**Calculated density of states near the Fermi level and defect formation energy of point defects in crystals that contain nitrogen**

The table below lists the density of states near the Fermi level and defect formation energy of 9 point defects in crystals that contain nitrogen, calculated with PBEsol in SIESTA.

```
crystal  crystal structure                                     defect  DOS within 0.4 eV of the Fermi level (states/eV per atom)  defect formation energy (eV)
ZrTiN2                R-3m               Ti vacancy, cell of 27 atoms                                                      0.277                           3.7
Ni2HN                P-4m2                N vacancy, cell of 31 atoms                                                      0.458                           0.9
TiTaWN3                P-6                W vacancy, cell of 35 atoms                                                      0.233                           3.3
TiMoN2                P3m1  N vacancy (site 1 of 4), cell of 31 atoms                                                      0.484                           4.2
ZrTi2N3              P-3m1               Zr vacancy, cell of 23 atoms                                                      0.348                           3.3
V2N                  P-31m  N vacancy (site 1 of 2), cell of 26 atoms                                                      0.662                           4.5
NbN                WC type           C interstitial, cell of 37 atoms                                                      0.159                           5.5
TaNb3N4                 C2        Nb-on-Ta antisite, cell of 32 atoms                                                      0.114                           0.0
HfTi2N3              P-3m1        Ti-on-Hf antisite, cell of 24 atoms                                                      0.374                          -0.1
```

Within this set, the defect formation energy offers no reliable guide to the density of states near the Fermi level. The highest density of states near the Fermi level in the table belongs to the N vacancy in V2N, with 0.662 states/eV per atom. At the other end of the range lies the Nb-on-Ta antisite in TaNb3N4, with 0.114 states/eV per atom. The defects are neutral, and their energies refer to atoms exchanged with the pure elements.